### Calculated density of states near the Fermi level and work function of films that contain selenium

Listed below are 9 films that contain selenium with their density of states near the Fermi level and work function. All values were computed with r2SCAN using GPAW. The crystal structures were relaxed beforehand with PBEsol.

| crystal | crystal structure | film | DOS within 0.2 eV of the Fermi level (states/eV per atom) | work function (eV) |
|---|---|---|---|---|
| ScPb2Se3(001) | – | 8 Å, Pb at the surface | 0.52 | 3.118 |
| Cu3Se2(100) | P-42_1m | 9.4 Å | 0.68 | 5.663 |
| PtTeSe(11-20) | P3m1 | 7.8 Å | 0.62 | 5.106 |
| CuSe2(001) | Pa-3 | 12.1 Å | 0.56 | 5.117 |
| YSe(001) | rock salt | 17.1 Å | 0.44 | 2.519 |
| Ta2Se(100) | P4/nmm | 8.4 Å | 0.92 | 4.067 |
| Te5Se2(0001) | – | 14 Å, Se at the surface | 0.33 | 5.121 |
| Ta4GaSe8(001) | F-43m | 15.5 Å | 0.36 | 4.696 |
| TlCu2Se2(101) | I4/mmm | 7.3 Å | 0.37 | 5.366 |

Cu3Se2(100) shows the largest work function of the set, 5.663 eV, and YSe(001) the smallest, 2.519 eV. The work function and the density of states near the Fermi level show no evident connection here.